Point defects in crystals that contain aluminium, calculated maximum atomic spin moment, maximum gap near the Fermi level and distance to the site's neighbours

The table lists the maximum atomic spin moment, maximum gap near the Fermi level and distance to the site's neighbours of 8 point defects in crystals that contain aluminium, calculated with r2SCAN in VASP 6.6.1.

```
crystal    crystal structure                      defect  max. spin moment of an atom (μB)  max. gap near the Fermi level (eV)  mean distance to neighbours (Å)
SrLaAlO4                I4mm  Pb-doped, cell of 35 atoms                               0.3                                2.29                             2.22
Al2GaF9                 Cmmm   O-doped, cell of 24 atoms                               0.7                                3.66                             1.84
Sc2AlGaO6                 Cm                      25% Mg                               0.6                                2.86                             1.96
NaAlTeS                 Pmm2  Sb-doped, cell of 32 atoms                               0.3                                0.43                             2.63
Sr3AlO4F              I4/mcm  Ge-doped, cell of 36 atoms                               0.2                                3.55                             1.91
AlGaB4N6                  Pm  Zn-doped, cell of 24 atoms                               0.2                                2.94                             1.90
Al5InN6                   Cm   C-doped, cell of 36 atoms                               0.3                                2.18                             2.02
LaAlO3                  Imma                    12.5% Zn                               0.1                                4.07                             2.01
```

Distance to the site's neighbours: maximum 2.63 Å (Sb-doped NaAlTeS), minimum 1.84 Å (O-doped Al2GaF9). In most cases, the crystal with the larger maximum gap near the Fermi level has the smaller distance to the site's neighbours. LaAlO3 with 12.5% Zn and Zn-doped AlGaB4N6 go against this. LaAlO3 with 12.5% Zn has the larger maximum gap near the Fermi level (4.07 eV against 2.94 eV), yet its distance to the site's neighbours is larger: 2.01 Å against 1.90 Å. Average distance to the site's neighbours of the 3 crystals that contain gallium: 1.90 Å. Of the others: 2.16 Å.